**Calculated outward shift of the neighbours, gap between filled and empty levels and maximum shift of a host atom of point defects in crystals that contain silicon**

We report calculated outward shift of the neighbours, gap between filled and empty levels and maximum shift of a host atom for 7 point defects in crystals that contain silicon. Calculations used r2SCAN in VASP.

| crystal | crystal structure | defect | mean outward shift of neighbours (Å) | gap between filled and empty levels (eV) | max. shift of a host atom (Å) |
|---|---|---|---|---|---|
| SnSiO4 | P-42_1m | Si vacancy, cell of 23 atoms | 0.123 | 0.0 | 0.180 |
| SiGe3 | P2_1/m | Ge-on-Si antisite, cell of 32 atoms | 0.039 | 0.3 | 0.041 |
| CrSi2 | P6_222 | Si vacancy, cell of 26 atoms | −0.044 | 0.0 | 0.198 |
| Ge2SiN4 | spinel | Si-on-Ge antisite, cell of 28 atoms | −0.064 | 2.2 | 0.073 |
| Si3Sn | Cmcm | Si vacancy (next to 2 Si and 2 Sn), cell of 31 atoms | −0.160 | 0.0 | 0.425 |
| Si10Ge12SnPb | P1 | Ge vacancy (site 6 of 12), cell of 23 atoms | −0.481 | 0.0 | 1.954 |
| Si4Ge5Sn3 | P3m1 | Ge vacancy (site 5 of 5), cell of 35 atoms | −0.503 | 0.0 | 0.552 |

The Si vacancy in SnSiO4 has the largest outward shift of the neighbours in the table (0.123 Å), and the Ge vacancy in Si4Ge5Sn3 has the smallest outward shift of the neighbours (−0.503 Å). The data show a general trend of outward shift of the neighbours falling with increasing maximum shift of a host atom. Compared with the Ge-on-Si antisite in SiGe3, the Si vacancy in SnSiO4 has a larger maximum shift of a host atom (0.180 Å against 0.041 Å), while its outward shift of the neighbours is larger (0.123 Å against 0.039 Å). Crystals that contain tin (4 in total) show a mean outward shift of the neighbours of −0.255 Å, compared with −0.023 Å for the others.